## Values of net spin moments per atom calculated for crystals of space group P4mm

The net spin moments per atom reported here for 8 crystals of space group P4mm are calculated values. They were obtained with GPAW, using LDA. The geometries were not relaxed in these calculations but had been optimized earlier with PBE. Mean atomic masses were obtained from the chemical formulas rather than from the calculations.

\begin{tabular}{lrr}
\hline
crystal & mean atomic mass (u) & net moment per atom (μB) \\
\hline
TiAlNiCu & 49.27 & 0.00 \\
Ti7Al4Cu3 & 45.26 & 0.00 \\
Al7Co2Cu3Ru2 & 49.97 & 0.00 \\
TiAlCoIr & 81.50 & 0.03 \\
Ni3Au5 & 145.12 & 0.10 \\
TiCoCuRu & 67.85 & 0.24 \\
Co3Au5 & 145.21 & 0.64 \\
FeCo2Pd & 70.03 & 1.60 \\
\hline
\end{tabular}

- The net spin moments per atom and mean atomic masses in the table are broadly correlated: crystals with a larger net spin moment per atom mostly show a higher mean atomic mass.
- Counter to this tendency, the mean atomic mass of TiCoCuRu (67.85 u) is lower than that of TiAlCoIr (81.50 u), even though the net spin moment per atom of TiCoCuRu is larger (0.24 μB vs 0.03 μB).
- A mean net spin moment per atom of 0.01 μB is obtained for the 4 crystals that contain aluminium, compared with 0.65 μB for the rest.